I calculated the densities of states near the Fermi level of 17 crystals that contain silicon with PBE, using GPAW, and collected the results in the table below. The geometries were relaxed with PBEsol in a separate step before I ran these calculations. The column with the mean atomic mass comes from the formulas, not from the calculations.

| crystal | structure | DOS within 0.2 eV of the Fermi level (states/eV per atom) | mean atomic mass (u) |
|---|---|---|---|
| Si5C3 | Amm2 | 0.243 | 22.1 |
| Fe2SiP | Pmc2_1 | 0.674 | 42.7 |
| NiSi | CsCl type | 0.277 | 43.4 |
| TiNbSiC | R3m | 0.583 | 45.2 |
| VNiSi | half-Heusler | 1.318 | 45.9 |
| Zr2ZnCuSi4 | P-4m2 | 0.150 | 53.0 |
| Al4SiPb | R3m | 0.419 | 57.2 |
| TiWSi4 | Amm2 | 0.528 | 57.3 |
| Co2Ru2Si3Ge | Pm | 0.612 | 59.6 |
| ZrPdSi2 | Pmn2_1 | 0.271 | 63.5 |
| TaNi3Si3Ge | Pm | 0.416 | 64.2 |
| TiAgPdSi | F-43m | 0.640 | 72.6 |
| ZrHfSi2 | Pmc2_1 | 0.235 | 81.5 |
| TaNiSi | half-Heusler | 0.717 | 89.2 |
| NbWSiGe | Pmm2 | 0.507 | 94.4 |
| PtSi | Pnma | 0.232 | 111.6 |
| Ta2Si | I4/mcm | 0.553 | 130.0 |

- Knowing the mean atomic mass of a crystal in this table tells little about its density of states near the Fermi level.
- The 3 crystals that contain zirconium have a mean density of states near the Fermi level of 0.219 states/eV per atom, the others one of 0.551 states/eV per atom.
- I find the highest density of states near the Fermi level for VNiSi (1.318 states/eV per atom) and the lowest density of states near the Fermi level for Zr2ZnCuSi4 (0.150 states/eV per atom).
- For TiNbSiC I get a mean atomic mass of 45.2 u and for VNiSi one of 45.9 u, nearly the same. The density of states near the Fermi level, however, is 0.583 states/eV per atom for TiNbSiC and 1.318 states/eV per atom for VNiSi.